Crystals that contain fluorine: calculated maximum zone-centre phonon frequency without LO shift, band gap and density

Calculated maximum zone-centre phonon frequency without LO shift, band gap and density of 12 crystals that contain fluorine are collected in the table. All values were obtained with rVV10 in the unnamed plane-wave code.

```
crystal               max. phonon at Γ, no LO shift (cm⁻¹)  band gap (eV)  density (g/cm³)
H3CF (P2_1/c)                                         3090           6.68            1.288
H7C14N2F (P-1)                                        3128           0.17            1.453
TeH2C10O2F4 (P-1)                                     3180           2.27            2.573
PH2C8OF3 (P-1)                                        3154           1.36            1.899
C11F7 (C2/m)                                          2230           2.12            2.011
RbKAl2F8 (Cmmm)                                        637           6.80            3.367
GeSnF4 (P2_1)                                          475           3.69            4.495
Ge4NClF4 (Cm)                                          685           2.50            3.422
PaRbF6 (Cmme)                                          540           3.90            4.671
SnF4 (C2/c)                                            501           2.74            5.396
PH20C20S12O4F6 (P-1)                                  3086           0.00            1.917
HgH4C3NF2 (P-1)                                       3132           2.18            4.383
```

The highest maximum zone-centre phonon frequency without LO shift in the set belongs to TeH2C10O2F4, at 3180 cm⁻¹, while GeSnF4 has the lowest maximum zone-centre phonon frequency without LO shift, at 475 cm⁻¹. Crystals with a higher density tend to have a lower maximum zone-centre phonon frequency without LO shift. TeH2C10O2F4 departs from this trend. Its density is higher than that of H3CF (2.573 g/cm³ against 1.288 g/cm³), yet its maximum zone-centre phonon frequency without LO shift is higher (3180 cm⁻¹ against 3090 cm⁻¹). A second exception is found for HgH4C3NF2 and C11F7. HgH4C3NF2 has the higher density of the two (4.383 g/cm³ against 2.011 g/cm³), yet its maximum zone-centre phonon frequency without LO shift is higher than that of C11F7 (3132 cm⁻¹ against 2230 cm⁻¹). Averaged over the 7 crystals that contain carbon, the maximum zone-centre phonon frequency without LO shift is 3000 cm⁻¹, against 568 cm⁻¹ for the other crystals.